Electronic permittivity and minimum direct gap in crystals of space group I-4, computed values

Below are electronic permittivity and minimum direct gap for 15 crystals of space group I-4. All numbers come from r2SCAN calculations run in the unnamed code.

| crystal | electronic relative permittivity | minimum direct gap (eV) |
|---|---|---|
| BeTeO4 | 2.9 | 3.8 |
| Ga2CdSe4 | 6.5 | 2.0 |
| GeSnSe4 | 6.4 | 1.9 |
| YV2AlO8 | 5.1 | 2.5 |
| MgCdSi2P4 | 8.6 | 1.7 |
| Si4SnC5 | 7.2 | 2.5 |
| In2CdTe4 | 8.2 | 1.4 |
| Mg2SiGeN4 | 4.4 | 4.2 |
| MgCdGe2P4 | 9.5 | 1.8 |
| AlGaS5 | 7.4 | 2.4 |
| SnSiO4 | 2.5 | 4.2 |
| Si4GeC5 | 6.8 | 2.4 |
| GaAuSiSe4 | 7.9 | 1.6 |
| Be2SiSnP4 | 9.3 | 1.5 |
| Zn2SiGeP4 | 10.0 | 1.7 |

- Mean minimum direct gap: 3.5 eV for the 3 crystals that contain oxygen, 2.1 eV for all others.
- Sorting by electronic permittivity puts the crystals roughly, but not strictly, in order of falling minimum direct gap.
- Zn2SiGeP4 and In2CdTe4 go against this: Zn2SiGeP4 has the higher electronic permittivity (10.0 against 8.2), yet its minimum direct gap is larger, 1.7 eV against 1.4 eV.